We collect here the maximum zone-centre phonon frequency without LO shift, elastic constant C44 and shear modulus of 18 crystals of space group P3m1. PET-OMat-S calculations in UPET 0.3.1 provide every value.

| crystal | max. phonon at Γ, no LO shift (cm⁻¹) | C44 (GPa) | shear modulus (GPa) |
|---|---|---|---|
| TaNb2CN2 | 665.9 | 168 | 190.06 |
| WMoC | 616.1 | 127 | 139.28 |
| ZrAl2W3C2 | 632.0 | 119 | 94.28 |
| InB2N3 | 1228.1 | 104 | 97.69 |
| VMnSbAs | 239.1 | 90 | 37.45 |
| TiNbV2N4 | 695.5 | 83 | 72.81 |
| Si3GeSn2C4 | 792.4 | 78 | 82.92 |
| EuSiN2 | 979.4 | 72 | 67.34 |
| Al2Ga2PN3 | 705.1 | 72 | 76.82 |
| Fe6Si3SnPb2 | 417.1 | 50 | 53.76 |
| MnCuPt | 251.4 | 49 | 51.23 |
| Y2AlInN4 | 725.8 | 31 | 33.76 |
| NbGe2B | 453.9 | 30 | 32.12 |
| Zn2Be2Te2SeS | 489.2 | 26 | 27.56 |
| CdSnPbS3 | 227.6 | 24 | 20.33 |
| Pt2RuMo3Si3 | 330.0 | 22 | 32.70 |
| Ga2InBi2P | 301.6 | 16 | 15.01 |
| Zr2Si3C5 | 849.9 | 12 | 49.88 |

- On the whole, the shear modulus grows with the elastic constant C44: where the elastic constant C44 is higher, the shear modulus is mostly higher too.
- One exception involves NbGe2B and Zr2Si3C5. Although NbGe2B has the higher elastic constant C44, with 30 GPa against 12 GPa, its shear modulus of 32.12 GPa is lower than that of Zr2Si3C5, 49.88 GPa.
- Of all entries, TaNb2CN2 shows the highest shear modulus (190.06 GPa), while Ga2InBi2P shows the lowest (15.01 GPa).